Volume per atom and density of crystals of space group P3m1

This entry collects calculated values of the volume per atom and density for 10 crystals of space group P3m1. All calculations were carried out in LAMMPS at the rigid-ion Morse level.

| crystal | volume per atom (Å³) | density (g/cm³) |
|---|---|---|
| Zn5CoO6 | 11.68 | 5.707 |
| ZrTi3O8 | 25.59 | 1.962 |
| MgNiO2 | 9.36 | 5.102 |
| GeSn3O8 | 26.73 | 2.883 |
| Mg4SiGeO8 | 11.10 | 3.484 |
| TiSi2GeO8 | 19.45 | 2.167 |
| ZrSiGe2O8 | 22.53 | 2.412 |
| MgZn7O8 | 11.68 | 5.418 |
| SiGe2SnO8 | 21.63 | 2.687 |
| Mg3MnZn2O6 | 12.20 | 4.021 |

For most pairs of crystals in the table, the one with the larger volume per atom has the lower density. One departure from this pattern concerns GeSn3O8 and TiSi2GeO8. The volume per atom of GeSn3O8 is larger (26.73 Å³ against 19.45 Å³), while its density is higher (2.883 g/cm³ against 2.167 g/cm³). The higher density of GeSn3O8 compared with TiSi2GeO8 comes from its mean atomic mass, 46.4 u as opposed to 25.4 u, which more than offsets its larger volume per atom. The largest volume per atom in the table belongs to GeSn3O8 (26.73 Å³), the smallest to MgNiO2 (9.36 Å³). For the subset of 4 crystals that contain magnesium, the average volume per atom amounts to 11.08 Å³, whereas the other crystals give an average of 21.27 Å³.